Values of density of states near the Fermi level, formation energy and mean nearest-neighbour distance for crystals of two elements

This table lists the density of states near the Fermi level, formation energy and mean nearest-neighbour distance of 17 crystals of two elements, calculated with PBEsol+SOC in VASP. The mean atomic mass isn't a calculated result. It follows directly from the formula.

```
crystal              DOS within 0.2 eV of the Fermi level (states/eV per atom)  mean atomic mass (u)  formation energy (eV/atom)  mean nearest-neighbour distance (Å)
InBi2 (P6/mmm)                                                             0.5                177.59                        0.02                                 3.28
TlBi2 (P6/mmm)                                                             0.5                207.45                       -0.03                                 3.30
Cu2C (antifluorite)                                                        0.5                 46.37                        0.87                                 2.13
LiIn (R-3m)                                                                0.5                 60.88                       -0.20                                 3.01
RuSi (CsCl type)                                                           0.1                 64.58                       -0.71                                 2.52
VRe (CsCl type)                                                            0.5                118.58                       -0.34                                 2.60
VAl3 (I4/mmm)                                                              0.2                 32.97                       -0.29                                 2.64
TaRh (P4/mmm)                                                              0.7                141.93                       -0.47                                 2.77
TaMo3 (Fm-3m)                                                              0.5                117.20                       -0.12                                 2.74
ScRu (CsCl type)                                                           0.9                 73.01                       -0.49                                 2.74
ZnBi2 (P6/mmm)                                                             0.6                161.11                        0.27                                 3.19
TiRu (CsCl type)                                                           0.3                 74.47                       -0.75                                 2.64
Sn2C (antifluorite)                                                        0.3                 83.14                        1.32                                 2.71
TaAl3 (I4/mmm)                                                             0.2                 65.47                       -0.32                                 2.71
CuAg3 (Cu3Au type)                                                         0.3                 96.79                        0.07                                 2.79
TiAl3 (I4/mmm)                                                             0.4                 32.20                       -0.41                                 2.70
HfRu (CsCl type)                                                           0.2                139.78                       -0.79                                 2.77
```

TlBi2 comes out on top for mean nearest-neighbour distance with 3.30 Å, while Cu2C sits at the bottom with 2.13 Å. Crystals with a higher mean atomic mass tend to have a larger mean nearest-neighbour distance as well. Not every pair fits. The mean atomic mass of VRe is higher than that of LiIn (118.58 u against 60.88 u), and still the mean nearest-neighbour distance of VRe is smaller (2.60 Å against 3.01 Å).